The table lists transverse speed of sound, minimum optical phonon frequency, Poisson's ratio and Young's modulus for 9 crystals of space group Amm2. All values were calculated with MACE-MPA-0 in MACE.

```
crystal	transverse speed of sound (km/s)	min. optical phonon at Γ (cm⁻¹)	Poisson's ratio	Young's modulus (GPa)
Fe3CoNiPt	2.56	119.7	0.325	186.06
CoRu5Mo2	3.60	101.0	0.282	372.59
Ti2Co5Ir	2.70	91.7	0.330	190.90
Ba2ScTaO6	3.38	84.5	0.243	192.52
Li2NbVO6	2.38	83.6	0.373	46.76
Be3CoO4	4.13	80.4	0.326	165.65
IrWO5	2.62	68.3	0.347	146.65
Mn5NiGeSn	2.54	68.0	0.222	128.56
Ta3W2N5	3.08	66.2	0.339	397.96
```

Compare Young's modulus and transverse speed of sound. In most cases, the crystal with the higher Young's modulus also has the higher transverse speed of sound. The tendency does not hold for Ta3W2N5 and Be3CoO4. The Young's modulus is 397.96 GPa for Ta3W2N5 and 165.65 GPa for Be3CoO4. The transverse speed of sound is 3.08 km/s for Ta3W2N5 and 4.13 km/s for Be3CoO4, so lower for Ta3W2N5.